The table lists the minimum direct gaps of 12 crystals that contain fluorine, calculated with r2SCANh in VASP 6.6.1. The crystal structures had been relaxed beforehand with a different method, PBEsol. The calculations do not provide the mean atomic mass. It is obtained from the formula of each crystal.

| crystal | structure | mean atomic mass (u) | minimum direct gap (eV) |
|---|---|---|---|
| LiHF2 | R-3m | 11 | 10.225 |
| NaHF2 | R-3m | 15 | 8.798 |
| MgF2 | rutile | 21 | 9.017 |
| CaF2 | fluorite | 26 | 9.347 |
| MnF2 | rutile | 31 | 4.298 |
| CoF2 | rutile | 32 | 3.722 |
| KAlAgF5 | Pmmm | 34 | 4.892 |
| AgHF2 | R-3m | 37 | 2.922 |
| CdF2 | rutile | 50 | 4.560 |
| BaMnAsF | P4/nmm | 72 | 1.784 |
| Au4PF | P-43m | 140 | 1.373 |
| Au4AsF | P-43m | 147 | 1.116 |

Across the table, the minimum direct gap spans from 1.116 eV for Au4AsF up to 10.225 eV for LiHF2. There is a tendency for the mean atomic mass to be lower where the minimum direct gap is larger. CaF2 and NaHF2 run against this tendency. CaF2 has the larger minimum direct gap of the two (9.347 eV against 8.798 eV), yet its mean atomic mass is higher (26 u against 15 u). Another counterexample is KAlAgF5. Although its minimum direct gap (4.892 eV) is larger than that of MnF2 (4.298 eV), its mean atomic mass (34 u) is higher than that of MnF2 (31 u).